Calculations with PBEsol in SIESTA give the minimum direct gaps of the 7 crystals that contain nitrogen shown in the table. All structures are those obtained by prior relaxation with r2SCAN. The column for mean atomic mass reflects the formula alone, not the calculations.

| crystal | structure | minimum direct gap (eV) | mean atomic mass (u) |
|---|---|---|---|
| CsAuC2N2 | R-3 | 3.5 | 63.65 |
| NbN | I4_1md | 0.6 | 53.46 |
| YSc4In3N8 | Pm | 0.9 | 45.33 |
| Sc3Al3Ga5BN12 | P31m | 2.4 | 30.97 |
| Sc2AlN3 | I4/mmm | 0.3 | 26.49 |
| Al2B3P2N3 | Cm | 1.5 | 19.04 |
| Li14P2N6O3 | P-3 | 4.0 | 11.65 |

Sc2AlN3 has the smallest minimum direct gap (0.3 eV), and Li14P2N6O3 the largest (4.0 eV). No consistent connection between minimum direct gap and mean atomic mass appears in the table.